### The formation energy and elastic constant C11 of crystals of four elements

This table gives the formation energy and elastic constant C11 of 11 crystals of four elements. The figures were calculated, using SevenNet-l3i5 within SevenNet.

```
crystal,formation energy (eV/atom),C11 (GPa)
PtSi5SnC5 (P3m1),0.0090,283.3
AlNiWMo (F-43m),0.0009,171.8
Nb2Co7WMo3 (R3m),-0.1256,361.7
Al4CoNiAg2 (I4mm),-0.2513,200.1
AlGa6As4P3 (R3m),-0.3942,114.5
MgTiGaIr (F-43m),-0.4827,124.3
HfCoNiSi2 (I-4m2),-0.7666,235.8
Hf2TaC2N (P-3m1),-1.2241,443.2
KNb2BiO6 (P4/mmm),-2.0266,277.3
LaTiAsO6 (P312),-2.5379,247.2
Sr3NbAlO7 (I4mm),-2.8649,252.0
```

The formation energy ranges from -2.8649 eV/atom for Sr3NbAlO7 up to 0.0090 eV/atom for PtSi5SnC5. The formation energy and the elastic constant C11 show no obvious connection across these crystals.